Calculated minimum optical phonon frequencies of crystals that contain tantalum

I ran PET-OMAD-S calculations in UPET for 13 crystals that contain tantalum, and the table below gives the minimum optical phonon frequencies that came out of them. Unlike the other columns, the mean atomic mass was not calculated but simply taken from the formula.

| crystal | min. optical phonon at Γ (cm⁻¹) | mean atomic mass (u) |
|---|---|---|
| K2TaAsO6 (Fm-3m) | 179 | 43.0 |
| K2TaSbO6 (Fm-3m) | 138 | 47.7 |
| TaNb2P3 (P-6m2) | 133 | 76.6 |
| TiTaN (P31m) | 130 | 80.9 |
| Ta2NbP3 (P-6m2) | 121 | 91.3 |
| TaW3 (Cu3Au type) | 89 | 183.1 |
| TaNbAs2 (Cm) | 72 | 105.9 |
| TiTa4Ru5 (P4/mmm) | 46 | 127.7 |
| TaPtSi2 (P4/mmm) | 45 | 108.0 |
| Ta2O5 (Cmmm) | 19 | 63.1 |
| TaZnSb2 (R3m) | 14 | 122.5 |
| ScTaS2 (P-6m2) | -44 | 72.5 |
| TaNb2VO10 (Pm) | -592 | 41.3 |

In this set of crystals, knowing the minimum optical phonon frequency tells you little about the mean atomic mass. No crystal in the table has a minimum optical phonon frequency above that of K2TaAsO6, which is 179 cm⁻¹, or below that of TaNb2VO10, which is -592 cm⁻¹.

The phonon frequencies below follow the usual convention, so a negative value stands for an imaginary frequency. Any such value tells us the structure is not stable as it stands. These calculations do not settle whether each of these crystals can be made, and some of them exist only on paper.